### Band gaps of selected crystals that contain selenium

Using revTPSS within VASP 6.6.1, we calculated the band gaps of 8 crystals that contain selenium. The results are collected in the table. Structural relaxation preceded the present calculations and was carried out with PBEsol. The mean atomic mass is not a computed quantity but follows directly from the chemical formula.

| crystal | structure | band gap (eV) | mean atomic mass (u) |
|---|---|---|---|
| BaSeO4 | F-43m | 3.8 | 46.72 |
| Ga2Ag2SeS3 | C2 | 1.0 | 66.29 |
| Fe3Cu3Se4 | Cm | 0.0 | 67.41 |
| LiInSe2 | I-42d | 1.9 | 69.93 |
| RuSe2 | Pnnm | 0.6 | 86.34 |
| NbBiSe4 | P-4m2 | 0.0 | 102.96 |
| Cd4Te3Se | P4/mmm | 0.0 | 113.93 |
| Hg6SeS5 | P-4m2 | 0.0 | 120.23 |

In general, the band gap is smaller where the mean atomic mass is higher, although the relation is not strict. A counterexample is given by RuSe2 and Fe3Cu3Se4. With a mean atomic mass of 86.34 u, RuSe2 exceeds Fe3Cu3Se4 (67.41 u) in this respect, but its band gap, 0.6 eV, is larger than the 0.0 eV found for Fe3Cu3Se4.